Each row holds one of 10 crystals that contain aluminium, with its longitudinal speed of sound, shear modulus and mean nearest-neighbour distance as calculated by PW91 in SIESTA 5.4.2.

| crystal | structure | longitudinal speed of sound (km/s) | shear modulus (GPa) | mean nearest-neighbour distance (Å) |
|---|---|---|---|---|
| Sc2AlN3 | P-3m1 | 9.8 | 145.37 | 2.1759 |
| GaAlN2 | P3m1 | 8.4 | 108.98 | 1.9290 |
| AlIr | CsCl type | 5.2 | 93.07 | 2.6178 |
| YAlIn2N4 | Cmmm | 6.5 | 89.66 | 2.2309 |
| AlInO3 | R3m | 7.3 | 85.92 | 1.9644 |
| Al3P2N | I-4m2 | 8.3 | 55.68 | 2.1911 |
| Al3As2N | I-4m2 | 6.4 | 47.69 | 2.2456 |
| LuAlIn2 | P4/mmm | 3.6 | 30.21 | 3.1579 |
| AlIn2SbAs2 | I-4m2 | 4.1 | 25.68 | 2.6415 |
| AlGaAg2Te4 | I-4 | 3.6 | 16.38 | 2.7112 |

The data show a tendency for the mean nearest-neighbour distance to fall as the longitudinal speed of sound rises, so crystals with a higher longitudinal speed of sound mostly show a smaller mean nearest-neighbour distance. Sc2AlN3 and GaAlN2 run against this tendency: Sc2AlN3 has the higher longitudinal speed of sound (9.8 km/s against 8.4 km/s), yet its mean nearest-neighbour distance is larger (2.1759 Å against 1.9290 Å). The mean longitudinal speed of sound is 7.9 km/s among the 5 crystals that contain nitrogen and 4.8 km/s among the others.

Calculations of this kind cannot tell whether every crystal here can be made. Some of them exist only on paper.